Worked example: electron affinity, band gap and ionisation energy of films with (001) faces

The table below lists the electron affinity, band gap and ionisation energy of 14 films with (001) faces, all calculated with r2SCAN in VASP. We start from structures that had already been relaxed with PBEsol.

```
crystal	crystal structure	film	electron affinity (eV)	band gap (eV)	ionisation energy (eV)
SrS(001)	rock salt	12.0 Å	1.86	2.878	4.741
Si(001)	diamond	10.9 Å, H-capped	3.78	1.399	5.178
BaS2(001)	Cmcm	15.0 Å	2.77	1.153	3.921
HfTiO4(001)	P2/c	10.1 Å	3.63	2.627	6.261
Li2CO3(001)	C2/c	8.4 Å	0.61	5.827	6.436
RhAsTe(001)	–	12 Å, As at the surface	4.67	0.233	4.907
Ti3S2O4(001)	–	7 Å, S at the surface	5.82	1.323	7.145
NiWO4(001)	P2/c	9.8 Å	5.37	1.521	6.893
Na4SnS4(001)	P-42_1c	13.9 Å	3.59	2.594	6.181
TiMoN2O2(001)	C2/m	12.6 Å	5.00	1.606	6.610
CaTe(001)	rock salt	9.4 Å	2.70	2.130	4.828
Ta2O5(001)	C2/c	13.4 Å	5.68	3.086	8.768
GeSnO4(001)	P-42_1m	18.3 Å	5.51	0.563	6.075
PbTe(001)	rock salt	9.6 Å	3.57	1.026	4.597
```

The ionisation energy ranges from 3.921 eV for BaS2(001) up to 8.768 eV for Ta2O5(001). If we order the crystals by ionisation energy, the electron affinity mostly increases along the list, so a higher ionisation energy tends to come with a larger electron affinity. Li2CO3(001) and RhAsTe(001) go against this tendency. Li2CO3(001) has the higher ionisation energy (6.436 eV against 4.907 eV), yet its electron affinity is smaller: 0.61 eV against 4.67 eV. The 7 crystals that contain oxygen have a mean ionisation energy of 6.884 eV, while the others average 4.908 eV.